Comparing volume per atom and Debye temperature in crystals with the rock-salt structure

The table below lists the volume per atom and Debye temperature of 19 crystals with the rock-salt structure. All values were calculated with PBE in GPAW 26.7.0.

| crystal | volume per atom (Å³) | elastic Debye temperature (K) |
|---|---|---|
| CeS | 23.053 | 328.64 |
| AgBr | 24.947 | 135.71 |
| SnS | 24.934 | 279.31 |
| ScSb | 25.393 | 290.17 |
| InP | 21.113 | 301.86 |
| TiC | 10.188 | 925.44 |
| SnTe | 32.706 | 218.50 |
| GeSe | 22.583 | 331.25 |
| ZnO | 10.120 | 477.96 |
| YSb | 29.700 | 261.04 |
| LaP | 27.733 | 323.45 |
| InS | 22.886 | 176.24 |
| NaCl | 22.893 | 304.12 |
| LaSb | 35.029 | 220.92 |
| SnSb | 29.503 | 210.03 |
| CaS | 23.373 | 450.54 |
| MoC | 10.398 | 656.66 |
| NbP | 16.287 | 483.82 |
| LiCl | 16.991 | 410.12 |

Of all the crystals in the table, TiC has the highest Debye temperature, at 925.44 K, and AgBr has the lowest Debye temperature, at 135.71 K. As a rule, crystals with a higher Debye temperature have a smaller volume per atom, though the rule does not hold in every case.

One exception is given by LaP and InS, with values of Debye temperature of 323.45 K and 176.24 K and values of volume per atom of 27.733 Å³ and 22.886 Å³. Here the crystal with the higher Debye temperature, LaP, has the larger volume per atom. Consider the series ScSb 290.17 K, YSb 261.04 K, LaSb 220.92 K. Only one element changes here, each time to the next one down the same group, and the Debye temperature goes down at each step.